For 7 crystals of space group P2_1/m that contain sulfur I calculated the band gaps with LDA, using GPAW, and collected the results in the table below. The crystal structures were relaxed beforehand with rev-vdW-DF2, not with the method used for these values. The mean atomic mass column needs no calculation at all, since the formula fixes it.

| crystal | mean atomic mass (u) | band gap (eV) |
|---|---|---|
| PbSnS2 | 98 | 0.67 |
| W2SeS3 | 90 | 0.85 |
| ReWS4 | 83 | 0.00 |
| GeSnS2 | 64 | 0.72 |
| Mo2SeS3 | 61 | 0.73 |
| PbCSNCl | 60 | 2.62 |
| BaCSNCl | 46 | 3.84 |

- In this set, BaCSNCl has the largest band gap, 3.84 eV, and ReWS4 the smallest, 0.00 eV.
- As a rough rule, crystals with a larger band gap here tend to have a lower mean atomic mass, though not in every case.
- W2SeS3 and GeSnS2 go against the trend. The band gap is larger for W2SeS3 (0.85 eV versus 0.72 eV), but the mean atomic mass of W2SeS3 (90 u) is higher than that of GeSnS2 (64 u).